This table contains calculated values of density and mean nearest-neighbour distance for 9 crystals of space group Fmmm that contain palladium. The calculations used PBEsol and were carried out in VASP.

<table>
<tr><th>crystal</th><th>density (g/cm³)</th><th>mean nearest-neighbour distance (Å)</th></tr>
<tr><td>BaPd2As2</td><td>8.06</td><td>2.724</td></tr>
<tr><td>SrPd2As2</td><td>7.70</td><td>2.688</td></tr>
<tr><td>Mn2Fe3Pd7</td><td>10.26</td><td>2.651</td></tr>
<tr><td>ZnAlPdPt</td><td>11.69</td><td>2.650</td></tr>
<tr><td>CdPdSi</td><td>8.20</td><td>2.644</td></tr>
<tr><td>Cs3KPd2Cl8</td><td>3.24</td><td>2.611</td></tr>
<tr><td>Fe4Pd</td><td>9.14</td><td>2.418</td></tr>
<tr><td>PdPt3S4</td><td>9.29</td><td>2.306</td></tr>
<tr><td>Pd2SeO</td><td>7.82</td><td>2.195</td></tr>
</table>

Density ranges from 3.24 g/cm³ for Cs3KPd2Cl8 to 11.69 g/cm³ for ZnAlPdPt. Density and mean nearest-neighbour distance do not follow each other in any evident way here.